# Table: band gap and effective hole mass of crystals of space group P6_3/mmc

This entry records the band gap and effective hole mass of 7 crystals of space group P6_3/mmc. The values came from TASK calculations run in GPAW 26.7.0. Before these runs, the structures had been relaxed using r2SCAN. The mean atomic mass was added from the formula and did not come from the calculations.

```
crystal   band gap (eV)  mean atomic mass (u)  hole mass (mₑ)
SrAl2Bi2          0.490                111.91             0.1
Ge                0.451                 72.63             0.1
SrAl2As2          0.937                 58.29             0.2
Na3Sb             2.199                 47.68             0.6
SrAl2P2           0.808                 40.71             0.3
ScN               1.278                 29.48             0.4
C                 3.660                 12.01             0.4
```

In most cases, a crystal with a larger effective hole mass also showed a larger band gap. One case ran the other way: Na3Sb, with the larger effective hole mass (0.6 mₑ against 0.4 mₑ for C), had a band gap of 2.199 eV, smaller than the 3.660 eV of C.